### Computed band gaps of crystals that contain tin

This page collects 6 crystals that contain tin together with their band gaps, which we calculated with PBEsol using FLEUR MaX-R8.1. The mean atomic mass in the table was not calculated but simply worked out from each formula.

```
crystal	mean atomic mass (u)	band gap (eV)
HfTiSn2O6 (P4/mmm)	56	1.109
NaSnN (P6_3mc)	52	1.066
Si3Ge5SnPb (P1)	77	0.176
ZrSnSe2S2 (Cmmm)	72	0.000
Hg3SnS4 (Cmmm)	106	0.000
Sn4As3 (R-3m)	100	0.000
```

As a rule of thumb for this table, a higher mean atomic mass goes along with a smaller band gap, though not in every case. The tendency does not hold for HfTiSn2O6 and NaSnN. Although the mean atomic mass of HfTiSn2O6 is higher (56 u against 52 u), its band gap is larger than that of NaSnN (1.109 eV against 1.066 eV). Not every crystal here is necessarily one that can be made. Calculations of this kind do not settle that question, and some entries exist only on paper.